We calculated the mean nearest-neighbour distance and effective hole mass of 18 crystals that contain gallium with r2SCAN, using the unnamed plane-wave code. The results are summarized in the table.

| crystal | structure | mean nearest-neighbour distance (Å) | hole mass (mₑ) |
|---|---|---|---|
| Al2GaInBN5 | R3m | 1.8184 | 0.7 |
| Ga5In3N8 | P3m1 | 1.9753 | 0.5 |
| Y2GaN3 | P3m1 | 2.1023 | 2.4 |
| Y3Al2GaIn2N8 | Cm | 2.1564 | 1.4 |
| Ba3Ga2O6 | I4/mmm | 2.1602 | 1.2 |
| Y2ScGa2InN6 | Cm | 2.1643 | 0.6 |
| Al2Ga4AsP5 | Pmm2 | 2.3745 | 0.3 |
| AlGaInP3 | Cm | 2.3916 | 0.3 |
| Al2GaInAsP3 | Cm | 2.4053 | 0.3 |
| Ga3In2P5 | R3m | 2.4059 | 0.3 |
| AlGa4InAs6 | Cm | 2.4641 | 0.1 |
| GaIn2AsP2 | Cm | 2.4884 | 0.1 |
| Ga4In4As7P | Pm | 2.4934 | 0.1 |
| Al2Ga3Sb4As | Imm2 | 2.6087 | 0.1 |
| Al2Ga2InSb4As | C2 | 2.6283 | 0.1 |
| Mg2GaAgTe4 | I-42m | 2.6986 | 0.4 |
| Al3GaIn2Sb6 | P3m1 | 2.6991 | 0.1 |
| AlGa2In2Sb5 | I-4m2 | 2.7074 | 0.1 |

The mean nearest-neighbour distance ranges from 1.8184 Å for Al2GaInBN5 to 2.7074 Å for AlGa2In2Sb5. On the whole, the effective hole mass and the mean nearest-neighbour distance move in opposite directions: a larger effective hole mass mostly goes with a smaller mean nearest-neighbour distance. Compare Mg2GaAgTe4 with AlGa4InAs6: the effective hole mass is 0.4 mₑ for Mg2GaAgTe4 and 0.1 mₑ for AlGa4InAs6, so Mg2GaAgTe4 has the larger effective hole mass. Its mean nearest-neighbour distance, however, is larger, 2.6986 Å against 2.4641 Å.